Data set on crystals that contain cobalt: density and volume per atom

This section reports the density and volume per atom of 10 crystals that contain cobalt. The values were calculated with the unnamed code, using PBE. No calculation is involved in the mean atomic mass, which is determined by the formula.

```
crystal       structure  density (g/cm³)  mean atomic mass (u)  volume per atom (Å³)
LiCoCl3            P4mm              2.4                    34                  24.0
Co3N2             P-3m1              7.5                    41                   9.1
CoCl3        Cu3Au type              3.4                    41                  20.3
Al5Co2Ni3        P4/mmm              6.0                    43                  11.9
CoSi               Pmma              6.7                    44                  10.7
Al3Co2Ru          P-3m1              6.7                    50                  12.3
Mn2Co      antifluorite              7.0                    56                  13.4
Fe3CoGe4           C2/m              7.7                    65                  13.9
CoGe               C2/m              8.2                    66                  13.4
CoSn             P6/mmm              8.6                    89                  17.1
```

- The mean atomic masses roughly follow the densities, with the higher mean atomic masses found mostly among the crystals of higher density.
- A counterexample is Co3N2, whose density (7.5 g/cm³) is higher than that of CoSi (6.7 g/cm³) but whose mean atomic mass (41 u) is lower than the value for CoSi (44 u).
- Heavier atoms are found in CoSi than in Co3N2, yet CoSi has the lower density. The cause is the volume per atom, which is 10.7 Å³ for CoSi and 9.1 Å³ for Co3N2.
- The lowest density was calculated for LiCoCl3, 2.4 g/cm³, whereas CoSn reaches the highest density in the set, 8.6 g/cm³.